For 15 films with (001) faces, the band gap, ionisation energy and electron affinity were calculated with HSE06 in VASP 6.6.1 and collected in the table below. The crystal structures had been relaxed beforehand with PBE.

| crystal | crystal structure | film | band gap (eV) | ionisation energy (eV) | electron affinity (eV) |
|---|---|---|---|---|---|
| LiCl(001) | rock salt | 12.9 Å | 7.0 | 8.1 | 1.0 |
| HfSi2O6(001) | – | 8 Å, Hf at the surface | 2.1 | 3.6 | 1.4 |
| CsGaS2(001) | C2/c | 13.8 Å | 3.7 | 5.9 | 2.3 |
| TlI(001) | rock salt | 3.6 Å | 3.5 | 5.8 | 2.3 |
| AlPO4(001) | P2_1 | 13.5 Å | 6.3 | 9.1 | 2.9 |
| Ge(001) | diamond | 4.3 Å, H-capped | 2.9 | 6.0 | 3.0 |
| ZnWO4(001) | P2/c | 5.0 Å | 5.5 | 9.0 | 3.6 |
| TiO2(001) | rutile | 7.4 Å | 3.1 | 6.7 | 3.6 |
| PbTe(001) | rock salt | 16.4 Å | 1.3 | 5.0 | 3.7 |
| SiO2(001) | P4_12_12 | 12.4 Å | 5.4 | 9.3 | 3.9 |
| Ru2Sb2TeS(001) | P2_1 | 12.0 Å | 0.2 | 4.2 | 4.1 |
| Si2SnO6(001) | – | 8 Å, Sn at the surface | 1.6 | 5.8 | 4.2 |
| V2Sn3O10(001) | – | 8 Å, V at the surface | 3.2 | 7.4 | 4.2 |
| CdSbS2Cl(001) | Pnma | 19.2 Å | 1.6 | 5.9 | 4.3 |
| GeSnO4(001) | P2/c | 7.6 Å | 2.3 | 8.6 | 6.3 |

Of the crystals listed, LiCl(001) had the largest band gap, 7.0 eV, and Ru2Sb2TeS(001) had the smallest band gap, 0.2 eV. The table showed a tendency for crystals of higher ionisation energy to have a larger band gap.

Compared with CsGaS2(001), GeSnO4(001) had a higher ionisation energy, 8.6 eV against 5.9 eV, but a smaller band gap, 2.3 eV against 3.7 eV, contrary to the tendency. The tendency did not hold for Ge(001) and TlI(001) either. Of the two, Ge(001) had the higher ionisation energy (6.0 eV, against 5.8 eV for TlI(001)), and yet the band gap of Ge(001), 2.9 eV, was smaller than the 3.5 eV of TlI(001). Averaged over the 3 crystals that contain sulfur, the band gap was 1.8 eV, and over the rest 3.7 eV.